Here are density and volume per atom for 9 crystals of space group Fm-3m that contain hafnium. None of these are measured. They were calculated with PBE in VASP 6.6.1. Mean atomic mass comes from the formula alone. No calculation is needed. Keep in mind that PBE usually overestimates volumes a little. The densities are therefore a little low.

| crystal | mean atomic mass (u) | density (g/cm³) | volume per atom (Å³) |
|---|---|---|---|
| HfO7 | 36.3 | 7.0 | 8.59 |
| HfTi2B6 | 37.7 | 4.2 | 14.91 |
| HfSiO4 | 45.1 | 5.0 | 15.04 |
| Na6Hf | 45.2 | 2.1 | 35.66 |
| HfTl2F6 | 77.9 | 6.4 | 20.14 |
| Sr3Hf | 110.3 | 4.5 | 40.39 |
| HfBi2I6 | 150.9 | 6.1 | 41.17 |
| Hf8H | 158.8 | 13.1 | 20.05 |
| Hf3Cd | 162.0 | 12.5 | 21.49 |

HfBi2I6 has the largest volume per atom, at 41.17 Å³. HfO7 has the smallest, at 8.59 Å³. As a rule, a larger volume per atom comes with a higher mean atomic mass. The rule is not strict. The tendency does not hold for Na6Hf and Hf8H. The volume per atom is 35.66 Å³ for Na6Hf and 20.05 Å³ for Hf8H. The mean atomic mass is 45.2 u for Na6Hf and 158.8 u for Hf8H, so lower for Na6Hf. The volume per atom of HfTl2F6 is 20.14 Å³. For Hf8H, it is 20.05 Å³, nearly the same. But the mean atomic mass values are 77.9 u and 158.8 u.